### Calculated density of states near the Fermi level, density and mean nearest-neighbour distance for crystals that contain palladium

Here we collect 8 crystals that contain palladium. For each, the density of states near the Fermi level, density and mean nearest-neighbour distance were calculated with rev-vdW-DF2, using VASP.

| crystal | structure | DOS within 0.2 eV of the Fermi level (states/eV per atom) | density (g/cm³) | mean nearest-neighbour distance (Å) |
|---|---|---|---|---|
| Mg4Pd | Ccce | 0.418 | 3.1 | 2.649 |
| Al2Pd | antifluorite | 0.390 | 5.1 | 2.563 |
| Nb2PdSe3S3 | Cm | 0.192 | 5.6 | 2.454 |
| HfPdSe4 | P2/m | 0.275 | 7.3 | 2.588 |
| PdPtTe2S2 | Pm | 0.369 | 8.3 | 2.543 |
| PdTe | R-3m | 0.533 | 8.5 | 2.628 |
| Ni2Pd2SiGe | P4mm | 0.163 | 9.0 | 2.357 |
| CuPd2Sn | P-6m2 | 0.404 | 9.0 | 2.624 |

For the mean nearest-neighbour distance, the two extremes are Mg4Pd, at 2.649 Å, and Ni2Pd2SiGe, at 2.357 Å. There is a general tendency for the density of states near the Fermi level to be higher in crystals whose mean nearest-neighbour distance is larger. Compare Mg4Pd with PdTe. Although the mean nearest-neighbour distance of Mg4Pd (2.649 Å) is larger than that of PdTe (2.628 Å), the density of states near the Fermi level of Mg4Pd (0.418 states/eV per atom) is lower than that of PdTe (0.533 states/eV per atom).